This table gives volume per atom and net spin moment per atom for 13 crystals that contain oxygen. The values are not measured. They were calculated with PBEsol, using VASP.

| crystal | volume per atom (Å³) | net moment per atom (μB) |
|---|---|---|
| BaSrMnWO6 (F-43m) | 13.143 | 0.476 |
| LaAlFe2O6 (R32) | 10.417 | 0.600 |
| HfTi2VO8 (P-4m2) | 11.729 | 0.076 |
| TiNbO4 (Pc) | 9.845 | 0.143 |
| CrSbO4 (Cmcm) | 12.018 | 0.480 |
| Li2FeO4 (Cmcm) | 10.498 | 0.286 |
| Y2Mn2S3O3 (P-4m2) | 15.579 | 0.708 |
| ZnCoSiO4 (Imma) | 9.719 | 0.000 |
| Li2MnO2 (P-3m1) | 9.103 | 1.000 |
| MnO (R-3m) | 10.403 | 0.000 |
| SrHfRu2O6 (Fm-3m) | 11.559 | 0.168 |
| SrCoPO2 (P4/mmm) | 13.715 | 0.207 |
| Mg2TiMnO6 (P4/mmm) | 10.435 | 0.302 |

- In this table, the net spin moment per atom and the volume per atom show no clear relation.
- Split the table in two groups. The 3 crystals that contain strontium have a mean volume per atom of 12.806 Å³, and all others have a mean of 10.975 Å³.
- Of all crystals in the table, Y2Mn2S3O3 has the largest volume per atom and Li2MnO2 the smallest.